Calculated formation energy, band gap and maximum zone-centre phonon frequency without LO shift of crystals of space group R3m that contain chlorine

Here we compare 11 crystals of space group R3m that contain chlorine. For each one the table gives the formation energy, band gap and maximum zone-centre phonon frequency without LO shift. The values come from PBE calculations in VASP.

```
crystal,formation energy (eV/atom),band gap (eV),"max. phonon at Γ, no LO shift (cm⁻¹)"
NaLiBrCl,-1.7143,4.489,289.19
CsLiBrCl,-1.7076,4.213,234.26
CsRbICl,-1.7966,3.805,100.77
NaAgBrCl,-1.0692,2.210,155.85
LaCuNCl,-1.1237,2.046,637.31
CsKPtBr3Cl3,-1.1903,1.626,303.21
CsTlPtBr3Cl3,-0.9862,1.604,301.23
LiCuBrCl,-1.0770,1.391,299.55
NaCuBrCl,-0.9397,1.089,177.71
AlAuAsCl,-0.4103,0.897,372.87
Cu3Ag2BrCl4,-0.4007,0.150,244.47
```

- The table shows a trend. The band gap is usually smaller in crystals whose formation energy is higher.
- CsKPtBr3Cl3 has a formation energy of -1.1903 eV/atom and a band gap of 1.626 eV. NaAgBrCl has a higher formation energy, -1.0692 eV/atom. Its band gap, 2.210 eV, is nonetheless larger. This pair goes against the trend.
- CsRbICl shows the lowest formation energy, -1.7966 eV/atom. Cu3Ag2BrCl4 shows the highest, -0.4007 eV/atom.
- The 3 crystals that contain lithium have a mean formation energy of -1.4996 eV/atom. The others have a mean of -0.9896 eV/atom.

Expect the band gaps from PBE to be smaller than measured ones, as they usually are. We cannot tell from these calculations whether all the crystals can be made. Some of them are so far only on paper.